The table covers 14 crystals that contain gallium. Its columns give the density, formation energy and volume per atom, as calculated with PBEsol in VASP 6.6.1. The mean atomic mass comes from the formula alone, not from the calculations.

```
crystal,density (g/cm³),formation energy (eV/atom),mean atomic mass (u),volume per atom (Å³)
GaFe3C (Pm-3m),8.0,-0.14,49.9,10.3
Sc3AlGaN5 (I4mm),4.8,-1.46,30.2,10.4
LaAlGa2O6 (R3),6.2,-2.57,40.1,10.8
NbGa2Ni9 (P4/mmm),9.3,-0.36,63.4,11.3
ScNb2GaO8 (C222),4.7,-2.77,35.7,12.7
GaB3Sb2N2 (P3m1),5.8,0.42,46.7,13.4
GaB3P4 (Cm),3.5,-0.26,28.3,13.4
Al2GaBP3N (Amm2),3.2,-0.47,30.2,15.5
GaSb4N5 (R3m),5.7,0.41,62.7,18.2
Ga4As3P (R3m),5.0,-0.33,66.8,22.0
Ga2Sb2Te4SeS (Imm2),6.4,-0.10,100.4,26.1
Ga3Sb4As2P5 (R3m),4.5,0.07,71.5,26.2
Al3Ga2Sb3As2 (R3m),4.6,-0.19,73.6,26.5
GaAgTeSe (Cc),5.9,-0.31,96.0,27.0
```

Crystals with a larger volume per atom mostly have a higher mean atomic mass as well. The tendency does not hold for GaB3P4 and GaFe3C. The volume per atom of GaB3P4 is larger: 13.4 Å³ against 10.3 Å³. But its mean atomic mass is lower: 28.3 u against 49.9 u. An additional exception involves Al2GaBP3N and NbGa2Ni9. Al2GaBP3N has a larger volume per atom, with 15.5 Å³ against 11.3 Å³ for NbGa2Ni9. Its mean atomic mass of 30.2 u is nevertheless lower than the 63.4 u of NbGa2Ni9. Among these crystals, the volume per atom is largest for GaAgTeSe and smallest for GaFe3C. The values are 27.0 Å³ and 10.3 Å³.